# Computed bulk modulus, density, Poisson's ratio and formation energy of crystals that contain titanium

Values of bulk modulus, density, Poisson's ratio and formation energy were calculated for 8 crystals that contain titanium using PBE in SIESTA and are tabulated here.

| crystal | structure | bulk modulus (GPa) | density (g/cm³) | Poisson's ratio | formation energy (eV/atom) |
|---|---|---|---|---|---|
| Ti4P2IBr | P-6m2 | 84 | 5.22 | 0.235 | −0.79 |
| Ti2ZnSn | Pmmm | 106 | 6.60 | 0.272 | −0.24 |
| TiSnSe4 | Imma | 32 | 5.07 | 0.275 | −0.72 |
| TiMoSi2 | P-6m2 | 159 | 5.51 | 0.287 | −0.36 |
| TiMoN | P2_1/c | 203 | 7.14 | 0.309 | −0.96 |
| TiAlIrRu | P4mm | 218 | 10.68 | 0.309 | −0.92 |
| TiPtGe | half-Heusler | 154 | 9.69 | 0.340 | −0.83 |
| Ti6AlTlN2 | Fm-3m | 160 | 6.20 | 0.440 | −0.94 |

Crystals with a higher density tend to have a higher bulk modulus as well, though not without exception. Ti2ZnSn is an exception to this: its density is higher than that of TiMoSi2 (6.60 g/cm³ against 5.51 g/cm³), yet its bulk modulus is lower (106 GPa against 159 GPa). The largest and smallest values of bulk modulus are found for TiAlIrRu (218 GPa) and TiSnSe4 (32 GPa) respectively.

PBE usually gives volumes slightly larger than measured, and so densities slightly too low.